**Maximum shift of a host atom and outward shift of the neighbours for a set of silicon vacancies**

This table summarizes maximum shift of a host atom and outward shift of the neighbours of 8 silicon vacancies, as computed at the SevenNet-0 level with SevenNet 0.13.0.

```
crystal      crystal structure                                                                 defect  max. shift of a host atom (Å)  mean outward shift of neighbours (Å)
TiSi2O6                   C222                                           Si vacancy, cell of 35 atoms                            1.0                                  -0.3
ZrHfTi2Si8                  Pm                             Si vacancy (site 8 of 8), cell of 23 atoms                            0.2                                   0.0
Si2Ge3Sn                  P3m1                             Si vacancy (site 2 of 2), cell of 23 atoms                            0.3                                  -0.2
NbWSi2C4                  P3m1                             Si vacancy (site 1 of 2), cell of 31 atoms                            0.2                                   0.2
Si2Ge                       Cm                             Si vacancy (site 8 of 8), cell of 35 atoms                            0.5                                  -0.2
Ni3PdRu4Si4                 Pm             Si vacancy (next to 6 Ni, 1 Pd and 2 Ru), cell of 23 atoms                            0.3                                   0.0
SiO2                  P4_2/mnm  Si vacancy, +1.5% biaxial strain in the (001) plane, cell of 23 atoms                            0.2                                   0.1
Si                     diamond                                           Si vacancy, cell of 31 atoms                            0.2                                  -0.2
```

Crystals with a larger maximum shift of a host atom tend to have a smaller outward shift of the neighbours. This does not hold for the Si vacancy in Ni3PdRu4Si4 and the Si vacancy in Si: the Si vacancy in Ni3PdRu4Si4 has the larger maximum shift of a host atom (0.3 Å against 0.2 Å), but its outward shift of the neighbours is larger (0.0 Å against -0.2 Å). Outward shifts of the neighbours range from -0.3 Å for the Si vacancy in TiSi2O6 to 0.2 Å for the Si vacancy in NbWSi2C4.